Calculated formation energies of crystals of space group Pnma

The table below lists the formation energies I have calculated so far for 10 crystals of space group Pnma, using PBE in GPAW. I list the mean atomic mass for reference. It comes from the chemical formula, not from the calculations.

| crystal | formation energy (eV/atom) | mean atomic mass (u) |
|---|---|---|
| Ti2O3 | -2.843 | 28.75 |
| CsBaBr3 | -2.153 | 101.99 |
| CoMoSi | -0.476 | 60.99 |
| Ba2Sb | -0.818 | 132.14 |
| In2O3 | -1.340 | 55.53 |
| PdSi | -0.524 | 67.25 |
| HfVC | -0.450 | 80.48 |
| MgAuP | -0.320 | 84.08 |
| MgCuP | -0.449 | 39.61 |
| IrSi | -0.657 | 110.15 |

Knowing the mean atomic mass of a crystal here tells me little about its formation energy. The formation energy ranges from -2.843 eV/atom for Ti2O3 to -0.320 eV/atom for MgAuP.